### Calculated density and lattice parameter a of crystals of space group P3m1 that contain selenium

The table lists the calculated density and lattice parameter a of 15 crystals of space group P3m1 that contain selenium. All values were obtained with AM05 in VASP 6.6.1.

```
crystal      density (g/cm³)  a (Å)
MgGeSe2                  4.1  4.625
MgZnSe2                  4.2  4.101
MgCuSe2                  4.4  3.980
BaZnSe2                  4.5  4.418
Zn6TeSeS4                4.7  3.915
Zn3Se2S                  5.0  3.931
Cd6TeSeS4                5.2  4.241
Cd4TeSeS2                5.3  4.304
Cd3Se2S                  5.3  4.259
MgHgSe2                  5.7  4.305
CdHgSeS                  6.5  4.249
InAuSe2                  7.0  4.302
Hg3Se2S                  7.8  4.298
CoPd3Te2SeS              8.6  3.868
CoPd3Te2Se2              8.9  3.922
```

No consistent trend connects the density with the lattice parameter a here. The lattice parameter a is largest for MgGeSe2, at 4.625 Å, and smallest for CoPd3Te2SeS, at 3.868 Å.